Below are 6 crystals of space group Cm that contain oxygen with their maximum zone-centre phonon frequency without LO shift, density and minimum optical phonon frequency, all computed at the SevenNet-0 level using SevenNet 0.13.0.

\begin{tabular}{lrrr}
\hline
crystal & max. phonon at Γ, no LO shift (cm⁻¹) & density (g/cm³) & min. optical phonon at Γ (cm⁻¹) \\
\hline
TaBi2SbO8 & 853 & 8.3 & 35 \\
YScTa2O8 & 900 & 6.4 & 71 \\
Rb3TaNb2O9 & 833 & 6.0 & 55 \\
Hf2TiVO8 & 782 & 6.0 & -82 \\
NaCo5O3F5 & 513 & 4.5 & 67 \\
MgCo3O4 & 493 & 4.5 & 89 \\
\hline
\end{tabular}

Averaged over the 3 entries that contain tantalum, the density is 6.9 g/cm³. For the rest it is 5.0 g/cm³. Crystals with a higher density tend to have a higher maximum zone-centre phonon frequency without LO shift as well. Despite a density of 8.3 g/cm³, higher than the 6.4 g/cm³ of YScTa2O8, TaBi2SbO8 has a maximum zone-centre phonon frequency without LO shift of 853 cm⁻¹, which is lower than the 900 cm⁻¹ of YScTa2O8. Imaginary phonon frequencies appear in the table as negative numbers. Their presence means this form of the structure is not stable.